Longitudinal speed of sound and elastic constant C11 of crystals that contain indium: calculated values

For 14 crystals that contain indium, the longitudinal speed of sound and elastic constant C11 were computed at the MACE-MPA-0+D3(BJ) level with MACE. The values are given in the table.

| crystal | structure | longitudinal speed of sound (km/s) | C11 (GPa) |
|---|---|---|---|
| Ga2In2Sb3As | R3m | 3.79 | 86.65 |
| Al2Ga2InSb5 | R3m | 4.07 | 90.66 |
| In5Sb2AsP2 | R3m | 3.82 | 85.00 |
| Ba2InSbO6 | P4/mmm | 5.68 | 246.73 |
| In4SbAsP2 | P-42m | 4.13 | 77.72 |
| Ga4InP5 | R3m | 5.53 | 136.77 |
| InAlN2 | P3m1 | 6.92 | 261.67 |
| ScZnInO4 | R3m | 6.18 | 225.09 |
| AlGaInSb3 | P3m1 | 3.94 | 87.10 |
| AlGa2In2Sb5 | R3m | 3.82 | 84.33 |
| In5SbAs2P2 | I-4m2 | 4.10 | 93.97 |
| Ga5InAs6 | P3m1 | 4.55 | 110.55 |
| LaIn2PO6 | P-3m1 | 5.54 | 187.08 |
| Li4GaIn3Se8 | R3m | 3.52 | 63.76 |

Of the crystals listed, InAlN2 had the highest elastic constant C11 (261.67 GPa) and Li4GaIn3Se8 the lowest (63.76 GPa). In general, a higher elastic constant C11 went together with a higher longitudinal speed of sound, although not in every case.

The comparison of Ga2In2Sb3As with In4SbAsP2 ran counter to this: an elastic constant C11 of 86.65 GPa against 77.72 GPa came with a longitudinal speed of sound of 3.79 km/s against 4.13 km/s, so the longitudinal speed of sound of Ga2In2Sb3As was lower. For the 3 crystals that contain oxygen, the mean elastic constant C11 came to 219.63 GPa. For the remaining crystals it came to 107.11 GPa.